### Crystals that contain bromine: calculated formation energy, band gap and mean nearest-neighbour distance

Gathered in the table are 13 crystals that contain bromine, together with their formation energy, band gap and mean nearest-neighbour distance as calculated with SIESTA using LDA.

```
crystal       structure  formation energy (eV/atom)  band gap (eV)  mean nearest-neighbour distance (Å)
Cs2ZrI5Br          I4mm                     -1.9894          1.348                               3.0004
Cu2BrCl          Pmc2_1                     -0.4737          1.045                               2.2929
TaPtAs2Br2           Pm                     -0.4609          0.000                               2.5652
Rb2TeBrCl5         I4mm                     -1.5903          1.838                               2.7840
Bi3SbBr4O4         I4mm                     -1.4880          1.521                               2.5541
Rb2TeBr5Cl         I4mm                     -1.5009          1.495                               2.8831
NbPBr             P-6m2                     -0.6033          0.000                               2.5683
TaPBr             P-6m2                     -0.4970          0.000                               2.5613
Sb2PBrO          P4/nmm                     -0.7309          0.000                               2.5812
Zn2AsBr             R3m                     -0.3173          0.000                               2.4173
NbBrN              P3m1                     -0.9884          0.000                               2.2339
Cs2Ge2Br3Cl3         Cm                     -1.6261          0.174                               2.8043
TaNbBr2N2          P3m1                     -0.9824          0.000                               2.2337
```

Taken together, the entries show the formation energy falling as the band gap grows in most cases, so that a larger band gap mostly goes with a lower formation energy. A counterexample is provided by Cu2BrCl, whose band gap is larger than that of NbBrN (1.045 eV against 0.000 eV) while its formation energy is higher (-0.4737 eV/atom against -0.9884 eV/atom). A mean formation energy of -0.6104 eV/atom is found for the 3 crystals that contain phosphorus, whereas the others reach an average of -1.1417 eV/atom. Cs2ZrI5Br has the lowest formation energy in the table, -1.9894 eV/atom, whereas that of Zn2AsBr, -0.3173 eV/atom, is the highest.